Table: density, volume per atom and band gap of crystals that contain oxygen

This table collects calculated density, volume per atom and band gap for 7 crystals that contain oxygen. The calculations used LDA and were carried out in VASP. The mean atomic mass is computed from the formula and is not an output of the calculations.

| crystal | structure | mean atomic mass (u) | density (g/cm³) | volume per atom (Å³) | band gap (eV) |
|---|---|---|---|---|---|
| Ba6SiGeO2 | P4/mmm | 95.67 | 5.52 | 28.764 | 0.0 |
| Y4As2O3 | P-6m2 | 61.50 | 5.66 | 18.034 | 0.0 |
| ZrHfTeSO2 | P2_1 | 76.90 | 7.90 | 16.171 | 1.6 |
| MgCdO2 | P4/mmm | 42.18 | 6.24 | 11.230 | 0.4 |
| V2GaO4 | spinel | 33.66 | 5.78 | 9.675 | 0.0 |
| Li4GeO4 | Cmcm | 18.27 | 3.26 | 9.304 | 4.2 |
| TaNbH2O6 | R-3 | 37.19 | 7.08 | 8.725 | 2.1 |

The band gap mostly decreases as the volume per atom increases, with some exceptions. The tendency does not hold for ZrHfTeSO2 and V2GaO4. Although ZrHfTeSO2 has a larger volume per atom (16.171 Å³ against 9.675 Å³), its band gap is larger (1.6 eV against 0.0 eV).

Calculations of this kind do not show whether all of these crystals can be made. Some of them exist only on paper.